## Calculated lattice parameter a and transverse speed of sound of crystals of space group P3m1 that contain nitrogen

Below are calculated lattice parameter a and transverse speed of sound for 10 crystals of space group P3m1 that contain nitrogen. The values come from PET-MAD-S 1.6 calculations run in UPET.

```
crystal     a (Å)  transverse speed of sound (km/s)
Ti3Mo3C2N4  2.930                             4.968
ZrMoCN      3.042                             4.697
Al3Ga3PN5   3.221                             4.364
HfTaNb2N4   2.999                             4.285
ZrHfN2      3.130                             4.059
HfTiVN3     3.085                             4.036
ZrTa5CN5    3.005                             3.616
ScAlBiN3    3.200                             3.421
AlGa5As2N4  3.403                             3.254
Ga2SbAsN2   3.800                             2.057
```

Ti3Mo3C2N4 has the highest transverse speed of sound in the table (4.968 km/s), and Ga2SbAsN2 has the lowest transverse speed of sound (2.057 km/s). A larger lattice parameter a mostly goes with a lower transverse speed of sound.

Compare Al3Ga3PN5 and ZrTa5CN5: lattice parameter a 3.221 Å and 3.005 Å, transverse speed of sound 4.364 km/s and 3.616 km/s. Despite the larger lattice parameter a, Al3Ga3PN5 has the higher transverse speed of sound. Splitting the table into the 3 crystals that contain gallium and the rest gives mean transverse speeds of sound of 3.225 km/s and 4.155 km/s.